**Comparing crystals that contain scandium by formation energy and effective hole mass**

For 14 crystals that contain scandium we calculated the formation energy and effective hole mass with r2SCAN in the unnamed code, and the results are in the table below.

\begin{tabular}{lrrr}
\hline
crystal & structure & formation energy (eV/atom) & hole mass (mₑ) \\
\hline
BaScBO3F2 & P-62c & -3.57 & 4.307 \\
LaYSc2O6 & P4/mmm & -3.51 & 0.735 \\
Sc2AlGaO6 & P-6m2 & -3.27 & 1.193 \\
ScAl2InO6 & P-3m1 & -3.06 & 1.596 \\
Sc2AlN3 & P-3m1 & -1.87 & 0.441 \\
Sc5InN6 & P2/m & -1.80 & 0.478 \\
LuYSc8Ga2N12 & C2/m & -1.75 & 0.355 \\
ScAlN2 & Pna2\_1 & -1.74 & 1.741 \\
Sc3AlGaN5 & Cmcm & -1.53 & 0.349 \\
ScAgS2 & P-42\_1m & -1.41 & 0.600 \\
ScAlInN3 & P-3m1 & -1.07 & 0.626 \\
ScInN2 & Fd-3m & -1.03 & 0.634 \\
Sc3Al3GaB5N12 & P31m & -0.97 & 0.987 \\
ScGa2BN4 & P3m1 & -0.74 & 0.802 \\
\hline
\end{tabular}

Sorting by effective hole mass does not bring the formation energy into any recognisable order.